The workflow computed effective hole mass, effective electron mass and mean nearest-neighbour distance for 6 sheets that contain selenium. It used LDA as the method and SIESTA as the program. The results are collected in the following table.

<table>
<tr><th>crystal</th><th>form</th><th>hole mass (mₑ)</th><th>electron mass (mₑ)</th><th>mean nearest-neighbour distance (Å)</th></tr>
<tr><td>HfPtSe3S</td><td>single layer</td><td>0.4</td><td>0.41</td><td>2.4843</td></tr>
<tr><td>GaInSeS</td><td>single layer</td><td>0.3</td><td>0.19</td><td>2.4920</td></tr>
<tr><td>WSe2</td><td>4 layers</td><td>0.7</td><td>0.50</td><td>2.5350</td></tr>
<tr><td>HfSeS</td><td>3 layers</td><td>0.2</td><td>0.36</td><td>2.5560</td></tr>
<tr><td>In2SeS</td><td>3 layers</td><td>1.9</td><td>0.15</td><td>2.5823</td></tr>
<tr><td>ScSbTeSe2</td><td>single layer</td><td>0.2</td><td>0.13</td><td>2.7789</td></tr>
</table>

In this table, a larger mean nearest-neighbour distance tends to go with a smaller effective electron mass. The tendency has exceptions. The tendency does not hold for every pair. For WSe2, the mean nearest-neighbour distance is larger than for HfPtSe3S (2.5350 Å and 2.4843 Å), but the effective electron mass is larger (0.50 mₑ and 0.41 mₑ). HfPtSe3S and GaInSeS have nearly the same mean nearest-neighbour distance, 2.4843 Å and 2.4920 Å. Their effective electron mass differs clearly, with 0.41 mₑ for HfPtSe3S and 0.19 mₑ for GaInSeS. For ScSbTeSe2, the mean nearest-neighbour distance is 2.7789 Å. No other crystal in the table reaches this value. At the other end, HfPtSe3S has the smallest mean nearest-neighbour distance, 2.4843 Å.